# Table of ionisation energy and minimum direct gap for films with (001) faces

The table below lists the ionisation energy and minimum direct gap of 6 films with (001) faces, all of which I calculated with HSE06 in Quantum ESPRESSO. The atomic positions and cell shapes come from a relaxation that I had done before with PBE.

```
crystal	crystal structure	film	ionisation energy (eV)	minimum direct gap (eV)
KBH4(001)	F-43m	10.0 Å	7.6	6.887
CsCl(001)	–	11 Å, Cs at the surface	6.7	5.748
CaBr2(001)	–	11 Å, Ca at the surface	7.1	5.226
Sr2Ca3Br10(001)	–	11 Å, Sr at the surface	6.8	5.088
LuN(001)	rock salt	14.3 Å	3.8	1.175
ScN(001)	rock salt	6.8 Å	4.1	1.171
```

I found the highest ionisation energy for KBH4(001), at 7.6 eV, while the lowest belongs to LuN(001), at 3.8 eV. As far as I can see, the minimum direct gap tends to be larger where the ionisation energy is higher, with some exceptions. For CaBr2(001) and CsCl(001), the relation is reversed. The ionisation energy of CaBr2(001) is higher (7.1 eV against 6.7 eV), but its minimum direct gap is smaller (5.226 eV against 5.748 eV).